**Table of change in volume per atom and distance to the site's neighbours for point defects in crystals that contain molybdenum**

Below are 14 point defects in crystals that contain molybdenum. For each one, UPET 0.3.1 calculations at the PET-OMat-S level give the change in volume per atom and distance to the site's neighbours shown.

```
crystal   crystal structure                      defect  change in volume (%)  mean distance to neighbours (Å)
WMo3N4                P-3m1   B-doped, cell of 32 atoms                 0.680                           2.2053
MoB2                 P6/mmm                    12.5% Nb                 0.802                           2.4275
Nb2WMo                 P2/m                    12.5% Sc                 0.666                           2.8443
VMoN2                 P-6m2  Sb-doped, cell of 36 atoms                 3.598                           2.3003
Ti2MoSi6               C222   W-doped, cell of 36 atoms                 0.042                           2.6692
Al5CuMo2             P4/mmm                      10% Hg                 2.672                           2.8228
TaMo                   Cmmm  Sc-doped, cell of 32 atoms                 0.377                           2.8353
NbMoN2                 Pmm2  Hf-doped, cell of 32 atoms                 0.382                           2.2477
AlMo6Si                Pm-3  As-doped, cell of 32 atoms                 0.380                           2.7777
NaMo3S3              P6_3/m  Ag-doped, cell of 28 atoms                -2.313                           3.2886
Al10WMo                P312  Pb-doped, cell of 36 atoms                 2.737                           2.9082
WMoSi4                   P2                     4.17% P                -0.004                           2.6268
Ca2WMoO8                I-4  Zn-doped, cell of 24 atoms                -3.117                           2.4665
Mo3Ge                 Pm-3n  Sb-doped, cell of 32 atoms                 1.214                           2.8290
```

The change in volume per atom ranges from -3.117 % for Zn-doped Ca2WMoO8 up to 3.598 % for Sb-doped VMoN2. Knowing the distance to the site's neighbours of a crystal here tells you little about its change in volume per atom.

Averaged over the 3 crystals that contain aluminium, the change in volume per atom comes to 1.930 %. The other crystals give a mean of 0.212 %. MoB2 with 12.5% Nb (2.4275 Å) and Zn-doped Ca2WMoO8 (2.4665 Å) hardly differ in distance to the site's neighbours. Their change in volume per atom values, 0.802 % and -3.117 %, differ clearly.